Listed are 8 films that contain gallium with their ionisation energy, electron affinity and minimum direct gap, as calculated with HSE06@PBE in GPAW. Before the calculations, each structure was relaxed with r2SCAN.

| crystal | crystal structure | film | ionisation energy (eV) | electron affinity (eV) | minimum direct gap (eV) |
|---|---|---|---|---|---|
| AlGaS3(001) | C2/m | 6.8 Å | 7.3 | 4.250 | 3.3 |
| GaInS3(11-20) | R3c | 9.5 Å | 7.2 | 5.161 | 2.0 |
| GaBN2(11-20) | P3m1 | 4.3 Å | 6.1 | 3.292 | 2.8 |
| GaInP2(11-20) | R3m | 4.0 Å | 6.0 | 3.389 | 2.8 |
| GaAlAs2(11-20) | R3m | 4.0 Å | 5.9 | 3.389 | 2.6 |
| Ga5As3P2(100) | Imm2 | 7.9 Å | 5.5 | 3.752 | 1.8 |
| GaIn2P3(010) | Imm2 | 18.2 Å | 5.4 | 3.754 | 1.7 |
| Al2GaSbAs2(100) | I-4m2 | 8.4 Å | 5.2 | 3.780 | 1.7 |

Of the crystals listed, GaInS3(11-20) has the largest electron affinity (5.161 eV) and GaBN2(11-20) the smallest electron affinity (3.292 eV). No clear link between the minimum direct gap and the electron affinity appears here.